# The electron affinity, ionisation energy and minimum direct gap of films that contain oxygen

Using optB88-vdW in SIESTA 5.4.2, we obtain the electron affinity, ionisation energy and minimum direct gap of 8 films that contain oxygen. The table below lists the results. The calculations start from crystal structures relaxed with r2SCAN.

| crystal | crystal structure | film | electron affinity (eV) | ionisation energy (eV) | minimum direct gap (eV) |
|---|---|---|---|---|---|
| MgZnO2(010) | Pmc2_1 | 11.2 Å | 3.18 | 5.07 | 1.9 |
| Sr2TiSnO6(100) | P4/mbm | 11.3 Å | 3.87 | 6.19 | 2.3 |
| TaInO4(001) | P2/c | 5.2 Å | 4.23 | 6.90 | 2.7 |
| Y2O3(0001) | P-3m1 | 5.8 Å | 2.49 | 6.45 | 4.2 |
| TaNO(001) | C2/m | 19.2 Å | 4.42 | 6.16 | 1.9 |
| YClO(100) | P4/nmm | 7.7 Å | 2.29 | 6.79 | 4.6 |
| MgHf2O5(001) | Cmcm | 15.5 Å | 1.65 | 5.51 | 4.1 |
| LaZnSbO(100) | P4/nmm | 4.2 Å | 2.89 | 3.56 | 0.7 |

In most cases, a crystal with a higher ionisation energy also has a larger minimum direct gap. Sr2TiSnO6(100) and MgHf2O5(001) go against this tendency: Sr2TiSnO6(100) has the higher ionisation energy (6.19 eV against 5.51 eV), yet its minimum direct gap is smaller (2.3 eV against 4.1 eV). YClO(100) has the largest minimum direct gap in the table, 4.6 eV, and LaZnSbO(100) has the smallest, 0.7 eV. The ionisation energy hardly separates TaInO4(001) (6.90 eV) from YClO(100) (6.79 eV), yet their minimum direct gap does: 2.7 eV against 4.6 eV.